# Calculated lattice parameter b, band gap and volume per atom of crystals of space group P2/m that contain oxygen

Here we look at 16 crystals of space group P2/m that contain oxygen. Their lattice parameter b, band gap and volume per atom were calculated with PBE+D3(BJ), using VASP, and are collected in the table.

| crystal | b (Å) | band gap (eV) | volume per atom (Å³) |
|---|---|---|---|
| FeCoO4 | 2.81 | 0.0 | 10.3 |
| TaNb3O8 | 2.98 | 0.0 | 12.1 |
| CuBiH4O4 | 3.74 | 0.0 | 10.1 |
| Sc4CCl4O | 3.37 | 0.0 | 17.3 |
| InAgH4O4 | 3.45 | 0.4 | 10.2 |
| AgSbH4O4 | 3.68 | 0.8 | 10.8 |
| GaAgH4O4 | 3.17 | 1.0 | 9.2 |
| AgAsH4O4 | 3.40 | 1.0 | 10.0 |
| AgBiH4O4 | 3.76 | 1.1 | 11.2 |
| YAgH4O4 | 3.60 | 1.6 | 10.6 |
| LiBiH4O4 | 3.62 | 1.7 | 9.8 |
| GeSn3O8 | 3.15 | 1.8 | 13.1 |
| AuBiH4O4 | 4.30 | 2.2 | 11.5 |
| NbGaO4 | 3.03 | 2.4 | 12.5 |
| CaCdH4O4 | 3.57 | 2.7 | 10.3 |
| MgZnH4O4 | 3.18 | 3.1 | 8.0 |

The lattice parameter b does not follow the band gap in any clear way for these crystals. The lattice parameter b ranges from 2.81 Å for FeCoO4 up to 4.30 Å for AuBiH4O4.